Maximum atomic spin moments of crystals of four elements

The maximum atomic spin moments given below for 14 crystals of four elements were obtained from r2SCAN calculations performed with VASP. All calculations used structures that had been relaxed beforehand with PBE+U. Unlike the other columns, the mean atomic mass is obtained from the formula alone and not from the calculations.

```
crystal,max. spin moment of an atom (μB),mean atomic mass (u)
Mg2NiOF4 (Cmc2_1),1.73,25
FeNiSiO4 (Pnma),3.65,30
K3ZnNi2F9 (P6_3/mmc),1.75,31
TiMnFe4O8 (Imm2),4.31,32
K2CdFeF6 (P4/mmm),3.68,36
ZnFeGeO4 (Pnma),3.66,37
AlInCo4O7 (P6_3/mmc),2.62,38
SrV2Ru2O9 (Cmc2_1),0.69,38
Sr3VFe2O8 (P1),4.00,40
NbCoCuO4 (P4_122),2.64,40
CaTa2V2O11 (R-3m),0.00,42
Cd2Ni2OF6 (Fd-3m),1.75,43
CsK2CrO3 (Cmcm),2.67,44
Sr3Mn2WO9 (P6_3mc),4.19,47
```

Within this set, the mean atomic mass shows no systematic dependence on the maximum atomic spin moment.